## Films that contain magnesium, calculated electron affinity, band gap and ionisation energy

For 12 films that contain magnesium, electron affinity, band gap and ionisation energy were calculated with PBE0@PBE using GPAW 26.7.0. The results are listed below. The calculations used structures previously relaxed with PBE.

\begin{tabular}{lrrrrr}
\hline
crystal & crystal structure & film & electron affinity (eV) & band gap (eV) & ionisation energy (eV) \\
\hline
SrMgS2(001) & – & 12 Å, Mg at the surface & 3.69 & 3.33 & 7.01 \\
MgZnSe2(10-10) & P6\_3mc & 10.8 Å & 3.44 & 3.42 & 6.86 \\
Mg3CdO4(010) & C2/m & 7.7 Å & 3.19 & 2.99 & 6.19 \\
MgZnCdTe3(11-20) & P3m1 & 9.1 Å & 3.14 & 3.20 & 6.35 \\
MgZnSeS(11-20) & P3m1 & 12.1 Å & 3.08 & 4.05 & 7.12 \\
Mg2PBr(11-20) & R3m & 4.2 Å & 2.96 & 3.25 & 6.21 \\
MgZnCd2Te4(010) & Cm & 4.6 Å & 2.79 & 3.62 & 6.41 \\
MgTe(10-10) & P6\_3mc & 4.0 Å & 2.44 & 4.27 & 6.71 \\
MgSiN2(11-20) & P3m1 & 7.8 Å & 2.40 & 3.71 & 6.11 \\
SrMg2N2(11-20) & P-3m1 & 3.6 Å & 2.13 & 2.12 & 4.25 \\
MgBe3O4(010) & Cm & 5.7 Å & 1.34 & 6.48 & 7.82 \\
MgHf2O5(001) & Cmcm & 15.7 Å & 1.17 & 5.93 & 7.11 \\
\hline
\end{tabular}

In most pairs of crystals, the one with the larger band gap also has the higher ionisation energy. MgSiN2(11-20) and SrMgS2(001) do not fit this pattern. Band gap is larger for MgSiN2(11-20) (3.71 eV against 3.33 eV), while its ionisation energy is lower (6.11 eV against 7.01 eV). MgBe3O4(010) has the highest ionisation energy, 7.82 eV, and SrMg2N2(11-20) the lowest, 4.25 eV.